## Computed electron affinity and minimum direct gap of selected films with (11-20) faces

Calculated values of electron affinity and minimum direct gap are given below for 11 films with (11-20) faces. All were obtained with HSE06@PBE in GPAW. All calculations were performed on structures relaxed with r2SCAN.

```json
[
  {"crystal": "CsLiS(11-20)", "crystal structure": "P6_3/mmc", "film": "4.3 Å", "electron affinity (eV)": 1.2, "minimum direct gap (eV)": 2.94},
  {"crystal": "KBiS2(11-20)", "crystal structure": "R-3m", "film": "8.3 Å", "electron affinity (eV)": 2.1, "minimum direct gap (eV)": 2.76},
  {"crystal": "Li2TaNbO6(11-20)", "crystal structure": "R-3", "film": "5.2 Å", "electron affinity (eV)": 2.7, "minimum direct gap (eV)": 5.39},
  {"crystal": "MgCd2Te2Se(11-20)", "crystal structure": "P3m1", "film": "6.7 Å", "electron affinity (eV)": 3.4, "minimum direct gap (eV)": 2.51},
  {"crystal": "MgCdS2(11-20)", "crystal structure": "P3m1", "film": "8.1 Å", "electron affinity (eV)": 3.5, "minimum direct gap (eV)": 3.46},
  {"crystal": "MgCdSe2(11-20)", "crystal structure": "R3m", "film": "10.8 Å", "electron affinity (eV)": 3.8, "minimum direct gap (eV)": 2.67},
  {"crystal": "ZnCdSe2(11-20)", "crystal structure": "P3m1", "film": "8.2 Å", "electron affinity (eV)": 3.8, "minimum direct gap (eV)": 2.61},
  {"crystal": "CdSe(11-20)", "crystal structure": "wurtzite", "film": "6.4 Å", "electron affinity (eV)": 3.9, "minimum direct gap (eV)": 2.52},
  {"crystal": "InP(11-20)", "crystal structure": "wurtzite", "film": "6.2 Å", "electron affinity (eV)": 4.0, "minimum direct gap (eV)": 2.12},
  {"crystal": "GeTe(11-20)", "crystal structure": "R3m", "film": "6.3 Å", "electron affinity (eV)": 4.2, "minimum direct gap (eV)": 1.08},
  {"crystal": "AlIn2Sb3(11-20)", "crystal structure": "P3m1", "film": "6.8 Å", "electron affinity (eV)": 4.3, "minimum direct gap (eV)": 1.08}
]
```

A larger minimum direct gap mostly goes with a smaller electron affinity. An exception is seen for MgCdSe2(11-20) and MgCd2Te2Se(11-20): MgCdSe2(11-20) has the larger minimum direct gap of the two (2.67 eV against 2.51 eV), yet its electron affinity is larger (3.8 eV against 3.4 eV).